This section reports density and volume per atom of 8 crystals of space group R-3m, computed with PET-MAD-S 1.6 in UPET 0.3.1. Mean atomic masses in the table are derived from the formulae, not from the calculations.

| crystal | density (g/cm³) | mean atomic mass (u) | volume per atom (Å³) |
|---|---|---|---|
| HgCdTe2 | 8.3 | 142.1 | 28.444 |
| SiGe3 | 4.6 | 61.5 | 22.150 |
| SrAg4As2 | 7.5 | 95.6 | 21.104 |
| La2CF | 6.5 | 77.2 | 19.782 |
| LaIr3 | 15.9 | 178.9 | 18.669 |
| TiGe | 6.1 | 60.2 | 16.390 |
| AlAgO2 | 6.3 | 41.7 | 11.024 |
| MgTiN2 | 4.2 | 25.0 | 9.851 |

Crystals with a higher density tend to have a higher mean atomic mass as well, though not in every case. The tendency does not hold for AlAgO2 compared with SiGe3. With a higher density (6.3 g/cm³, against 4.6 g/cm³ for SiGe3), AlAgO2 has a lower mean atomic mass, 41.7 u against 61.5 u. The volume per atom of SiGe3 is 22.150 Å³, against 11.024 Å³ for AlAgO2. This outweighs the heavier atoms of SiGe3, so SiGe3 is the less dense of the two, density being mean atomic mass over volume per atom.